The following table holds results for 7 crystals that contain bromine, namely their band gap, Fermi velocity and mean nearest-neighbour distance. These were computed with PBEsol in the unnamed code. Band gaps calculated with PBEsol are usually smaller than measured ones. These results do not tell whether every crystal listed can actually be made. Some are known only from calculations.

```
crystal,band gap (eV),mean Fermi velocity (×10⁵ m/s),mean nearest-neighbour distance (Å)
Ni2BiBr (P-4m2),0.00,1.61,2.4331
CaTiAsBr (Pmm2),0.00,2.64,2.6772
Ti2BrN (P-6m2),0.00,2.98,2.2935
Ni2AsBr (P-6m2),0.00,3.30,2.4440
CaZrAsBr (Pmmm),0.00,5.07,2.7276
CaHfAsBr (Pmm2),0.00,5.58,2.6980
In2BiBr (Imm2),0.00,7.03,2.9477
```

The two ends of the mean nearest-neighbour distance column are In2BiBr, whose value of 2.9477 Å is the largest, and Ti2BrN, whose value of 2.2935 Å is the smallest. The mean nearest-neighbour distance mostly follows the Fermi velocity, so that a higher Fermi velocity tends to come with a larger mean nearest-neighbour distance. Ni2BiBr and Ti2BrN are one counterexample. The Fermi velocity of Ti2BrN (2.98 ×10⁵ m/s) is higher than that of Ni2BiBr (1.61 ×10⁵ m/s), but the mean nearest-neighbour distance of Ti2BrN (2.2935 Å) is smaller than that of Ni2BiBr (2.4331 Å).